### Results for crystals with the cubic Laves structure: volume per atom and bulk modulus

For 7 crystals with the cubic Laves structure, the volume per atom and bulk modulus were calculated with PBE using Quantum ESPRESSO and are given below. The mean atomic mass requires no calculation, as the formula determines it.

```
crystal  volume per atom (Å³)  bulk modulus (GPa)  mean atomic mass (u)
MgPt2                    17.6              158.44                   138
NaPt2                    18.1              125.57                   138
CaPt2                    19.0              135.64                   143
CaPd2                    19.4               95.30                    84
Au2Bi                    22.0              102.83                   201
Au2Pb                    22.3               86.75                   200
LaMg2                    28.3               36.15                    63
```

At the extremes of volume per atom lie LaMg2, with 28.3 Å³, and MgPt2, with 17.6 Å³. In most cases, the volume per atom is smaller where the bulk modulus is higher. The trend does not hold for CaPt2 and NaPt2. Although the bulk modulus of CaPt2 is higher (135.64 GPa versus 125.57 GPa), its volume per atom, 19.0 Å³, is larger than that of NaPt2, 18.1 Å³. The 3 crystals that contain platinum have a mean volume per atom of 18.2 Å³, the others one of 23.0 Å³.